Calculated mean nearest-neighbour distance and band gap are given here for 13 crystals that contain tellurium. The method is r2SCAN+D3(BJ), and the program is the unnamed code.

```
crystal	mean nearest-neighbour distance (Å)	band gap (eV)
W2TeS3 (Pmn2_1)	2.4543	0.93
NbTe2 (P6_3/mmc)	2.7972	0.00
SiTe2 (Ibam)	2.5221	0.42
Bi4Sb2Te9 (C2/m)	3.0549	0.60
Ga2CuAgTe2Se2 (C2)	2.4944	0.64
ReWTe2Se2 (P3m1)	2.5847	0.00
MgZnHgTe3 (Imm2)	2.7194	1.18
Te3C4N5 (P-1)	1.5365	0.00
ReTeS (R3m)	2.4912	0.00
In5SbTe7Se2 (P3m1)	2.8949	0.00
NbWTe2S2 (P-6m2)	2.6021	0.00
ThTe3 (P2_1/m)	2.9734	0.73
In2Te3 (Cmc2_1)	2.8134	0.49
```

Across this table, knowing the band gap of a crystal says little about its mean nearest-neighbour distance.